Calculations with PET-OMAD-S+D3(BJ) in UPET 0.3.1 gave the estimated Vickers hardness and Debye temperature shown below for 8 crystals that contain indium. Mean atomic mass is derived from the formula, not from the calculations.

| crystal | structure | mean atomic mass (u) | estimated Vickers hardness (GPa) | elastic Debye temperature (K) |
|---|---|---|---|---|
| Al5Ga3In4As6P6 | P1 | 60 | 5.1 | 324.3 |
| Al4In3As4P3 | R3m | 60 | 4.9 | 319.8 |
| AlIn3P4 | Pmm2 | 62 | 4.9 | 315.0 |
| Al3InSb2As2 | C2 | 74 | 4.3 | 277.7 |
| GaInAs2 | Pmm2 | 84 | 4.5 | 262.1 |
| GaInAs2 | P-4m2 | 84 | 4.3 | 258.4 |
| AlGaInSbAs2 | C2 | 81 | 3.9 | 251.8 |
| GaInSb2 | P-4m2 | 107 | 3.5 | 212.3 |

The estimated Vickers hardness ranges from 3.5 GPa for GaInSb2 to 5.1 GPa for Al5Ga3In4As6P6. Crystals with a higher estimated Vickers hardness mostly have a higher Debye temperature as well. GaInAs2 (Pmm2) departs from the tendency relative to Al3InSb2As2: a higher estimated Vickers hardness (4.5 GPa against 4.3 GPa) with a lower Debye temperature (262.1 K against 277.7 K). Mean estimated Vickers hardness: 5.0 GPa for the 3 crystals that contain phosphorus, 4.1 GPa for the rest. Caveat: these results do not establish that every crystal here can be made. Some exist only on paper.